**Calculated effective electron masses of crystals that contain aluminium**

This table collects calculated effective electron masses for 14 crystals that contain aluminium, obtained with PW91 in GPAW. All crystal structures had previously been relaxed using PBE. The mean atomic mass follows from the chemical formula alone.

```
crystal                   mean atomic mass (u)  electron mass (mₑ)
ScAlBr6 (R-3)                               69               1.358
ZnAl2P2I2 (C2)                              62               0.458
Al4Sb2AsP (P1)                              57               0.182
AlGaIn2O6 (R3)                              42               0.217
AlGa2InO6 (R3)                              38               0.231
AlGa2InO6 (Cm)                              38               0.231
AlGa3B2P6 (Pm)                              37               0.492
Al2GaInO6 (R3)                              33               0.287
AlGa3O6 (R3)                                33               0.261
YAlO3 (cubic perovskite)                    33               0.471
GaAlN2 (Cm)                                 31               0.238
ScAlGa2O6 (R3)                              31               0.344
AlGaO3 (C2/m)                               29               0.308
Ca4Al6SO12 (I-43m)                          24               0.441
```

The largest effective electron mass in the table belongs to ScAlBr6, at 1.358 mₑ, and the smallest to Al4Sb2AsP, at 0.182 mₑ. The effective electron mass and the mean atomic mass appear unrelated across these crystals. For the 9 crystals that contain gallium, the mean effective electron mass is 0.290 mₑ, against 0.582 mₑ for the rest.